Crystals that contain hafnium: density, volume per atom and effective hole mass

Below, the table shows the density, volume per atom and effective hole mass of 6 crystals that contain hafnium, as we calculate them with PBE in SIESTA 5.4.2. The column for mean atomic mass needs no calculation, since the formula alone determines it.

| crystal | mean atomic mass (u) | density (g/cm³) | volume per atom (Å³) | hole mass (mₑ) |
|---|---|---|---|---|
| HfTiO4 (P-4m2) | 48 | 7.460 | 10.77 | 1.2 |
| HfO2 (Pca2_1) | 70 | 10.239 | 11.38 | 1.9 |
| HfO2 (P4_2/nmc) | 70 | 10.235 | 11.38 | 1.2 |
| Hf2SiSnO8 (P-1) | 53 | 7.570 | 11.55 | 2.1 |
| ZrHf2SiO8 (Cm) | 50 | 6.492 | 12.88 | 3.0 |
| Sr2HfSnO6 (Pmna) | 57 | 6.732 | 14.02 | 2.1 |

As a rule, the table shows a larger effective hole mass for crystals whose volume per atom is larger. The trend breaks for Sr2HfSnO6 and ZrHf2SiO8. Although the volume per atom of Sr2HfSnO6 is larger (14.02 Å³, compared with 12.88 Å³ for ZrHf2SiO8), the effective hole mass of Sr2HfSnO6 is smaller (2.1 mₑ, compared with 3.0 mₑ).